Below are calculated values for 8 crystals that contain sulfur. The table gives the elastic constant C11, minimum direct gap and elastic constant C13, computed with r2SCAN in GPAW.

| crystal | C11 (GPa) | minimum direct gap (eV) | C13 (GPa) |
|---|---|---|---|
| PtS (P4_2/mmc) | 213.9 | 0.700 | 126.7 |
| Al3CuAs2S2 (P-4m2) | 151.4 | 1.613 | 62.1 |
| ZnCu2SiS4 (I-4) | 118.4 | 2.032 | 71.5 |
| BaAg2S2 (P-3m1) | 90.5 | 1.297 | 39.0 |
| NaLiS (P6_3/mmc) | 88.5 | 3.834 | 19.5 |
| NaGaS2 (I-42d) | 83.0 | 3.238 | 33.9 |
| Sn3TeSeS (P3m1) | 81.9 | 0.297 | 23.9 |
| Mg2ScCuS4 (I-42m) | 79.8 | 2.387 | 60.6 |

The elastic constant C11 is highest for PtS (213.9 GPa) and lowest for Mg2ScCuS4 (79.8 GPa). As a tendency, the elastic constant C13 is higher in crystals whose elastic constant C11 is higher. An exception to the trend: NaLiS has a higher elastic constant C11 than Mg2ScCuS4 (88.5 GPa against 79.8 GPa), but a lower elastic constant C13 (19.5 GPa against 60.6 GPa).